# Crystals of space group Pmc2_1 compared by formation energy, mean nearest-neighbour distance and density

For 15 crystals of space group Pmc2_1, the formation energy, mean nearest-neighbour distance and density given here were calculated with LDA, using VASP.

| crystal | formation energy (eV/atom) | mean nearest-neighbour distance (Å) | density (g/cm³) |
|---|---|---|---|
| LaAgI4 | -1.34 | 2.895 | 5.640 |
| PdIrSi2 | -0.72 | 2.402 | 10.376 |
| Cs2SnPbI6 | -1.30 | 3.229 | 5.513 |
| NaLaI4 | -1.74 | 3.154 | 5.042 |
| ZrPt2Si3 | -0.74 | 2.444 | 9.911 |
| NiPdSi2 | -0.61 | 2.311 | 7.092 |
| ZrTiSi2 | -0.90 | 2.515 | 5.150 |
| HfVO4 | -3.14 | 1.855 | 4.846 |
| Mn2CoIrSi2 | -0.41 | 2.300 | 9.652 |
| Ta3NbPt2 | -0.34 | 2.656 | 16.969 |
| NiPdGe2 | -0.44 | 2.376 | 9.072 |
| VPt2Si3 | -0.69 | 2.419 | 10.444 |
| Ti3NbPt2 | -0.58 | 2.640 | 11.118 |
| SrPbO2 | -2.25 | 2.380 | 8.117 |
| SiGeSn2N4 | -0.49 | 1.892 | 6.350 |

A tendency can be seen for the formation energy to be higher in those crystals whose density is higher. An exception is ZrPt2Si3 compared with SiGeSn2N4: its density is higher, 9.911 g/cm³ against 6.350 g/cm³, yet its formation energy, -0.74 eV/atom, is lower than the -0.49 eV/atom of SiGeSn2N4. For the subset of 7 crystals that contain silicon, the average formation energy amounts to -0.65 eV/atom, whereas the other crystals give an average of -1.39 eV/atom. It is generally the case that LDA slightly underestimates volumes and therefore slightly overestimates densities.